Films that contain boron and their minimum direct gap and electron affinity

So what we're looking at is minimum direct gap and electron affinity for 6 films that contain boron, all calculated with PBE in GPAW with local orbitals.

| crystal | crystal structure | film | minimum direct gap (eV) | electron affinity (eV) |
|---|---|---|---|---|
| B2AsN(010) | C2/m | 5.2 Å | 0.53 | 4.79 |
| BP(11-20) | R-3m | 6.4 Å | 0.66 | 4.65 |
| CaPbB4C4(100) | I422 | 8.1 Å | 0.76 | 4.01 |
| B2PN(11-20) | R3m | 7.3 Å | 0.85 | 4.64 |
| AlBAs2(11-20) | R3m | 7.4 Å | 1.02 | 4.21 |
| AlBN2(11-20) | R3m | 7.2 Å | 2.26 | 2.87 |

Now compare minimum direct gap with electron affinity: crystals with a larger minimum direct gap mostly have a smaller electron affinity. Not every crystal fits, though. B2PN(11-20) has a minimum direct gap of 0.85 eV against 0.76 eV for CaPbB4C4(100), but its electron affinity, at 4.64 eV, is larger than the 4.01 eV of CaPbB4C4(100). The electron affinity spans from 2.87 eV for AlBN2(11-20) up to 4.79 eV for B2AsN(010).